## Crystals of space group F-43m: band gaps

For 11 crystals of space group F-43m, the band gaps are given in the following table. The values were obtained from calculations with r2SCAN in GPAW. The structures were not relaxed in these calculations. They had already been relaxed with PBEsol. It should be kept in mind that the mean atomic mass follows from the formula and is not a result of the calculations.

<table>
<tr><th>crystal</th><th>mean atomic mass (u)</th><th>band gap (eV)</th></tr>
<tr><td>BaMgFeH6</td><td>24.84</td><td>1.98</td></tr>
<tr><td>Li5SbO</td><td>24.64</td><td>1.29</td></tr>
<tr><td>Li5PO</td><td>11.67</td><td>1.16</td></tr>
<tr><td>Al2SbAs</td><td>62.66</td><td>0.95</td></tr>
<tr><td>Li5AsO</td><td>17.95</td><td>0.90</td></tr>
<tr><td>Li5BiO</td><td>37.10</td><td>0.60</td></tr>
<tr><td>CaLiAlAg</td><td>45.47</td><td>0.00</td></tr>
<tr><td>CrFeCoCu</td><td>57.58</td><td>0.00</td></tr>
<tr><td>LaInPt4</td><td>172.34</td><td>0.00</td></tr>
<tr><td>ZnCoRuSi</td><td>63.37</td><td>0.00</td></tr>
<tr><td>CaTaFe4</td><td>74.07</td><td>0.00</td></tr>
</table>

As a rule, crystals with a larger band gap are seen to have a lower mean atomic mass, although there are exceptions. The trend does not hold everywhere. Compared with Li5PO, BaMgFeH6 has a larger band gap (1.98 eV against 1.16 eV), but its mean atomic mass is higher (24.84 u against 11.67 u).